Below are 14 antimony-doped crystals. For each, the change in volume per atom and distance to the site's neighbours were calculated with PET-OMat-S+D3(BJ), using UPET.

| crystal | crystal structure | defect | change in volume (%) | mean distance to neighbours (Å) |
|---|---|---|---|---|
| SnSiO4 | P2 | Sb-doped, cell of 36 atoms | −1.10 | 1.9790 |
| BiSe | P-3m1 | Sb-doped, cell of 36 atoms | −0.43 | 2.9227 |
| BiTe | P-3m1 | Sb-doped, cell of 36 atoms | −0.38 | 2.9834 |
| Si4SnC5 | I-4m2 | Sb-doped, cell of 50 atoms | −0.23 | 2.0938 |
| BaTiO3 | R3m | Sb-doped, cell of 35 atoms | −0.11 | 2.0224 |
| Mo2TeSe2S | P3m1 | Sb-doped, +1.5% biaxial strain in the (0001) plane, cell of 24 atoms | 0.05 | 2.7691 |
| BaSnF4 | P4/nmm | Sb-doped, cell of 24 atoms | 0.06 | 2.1313 |
| WMoS4 | P-6m2 | Sb-doped, +2% biaxial strain in the (0001) plane, cell of 24 atoms | 0.16 | 2.5305 |
| MgTe | wurtzite | Sb-doped, cell of 36 atoms | 0.32 | 2.7019 |
| Sc2S3 | Fddd | Sb-doped, cell of 40 atoms | 1.04 | 2.8644 |
| MgSe | rock salt | Sb-doped, cell of 54 atoms | 1.20 | 2.7984 |
| Zn5CdSe3S3 | P3m1 | Sb-doped, cell of 36 atoms | 2.35 | 2.5530 |
| Si5PbC6 | P3m1 | Sb-doped, cell of 36 atoms | 2.35 | 2.1104 |
| CaCdF4 | Pmmn | Sb-doped, cell of 24 atoms | 3.13 | 2.3363 |

Here the change in volume per atom does not follow the distance to the site's neighbours in any clear way. Take Sb-doped WMoS4, with a distance to the site's neighbours of 2.5305 Å, and Sb-doped Zn5CdSe3S3, with 2.5530 Å. The two are close. The change in volume per atom, at 0.16 % and 2.35 %, is not.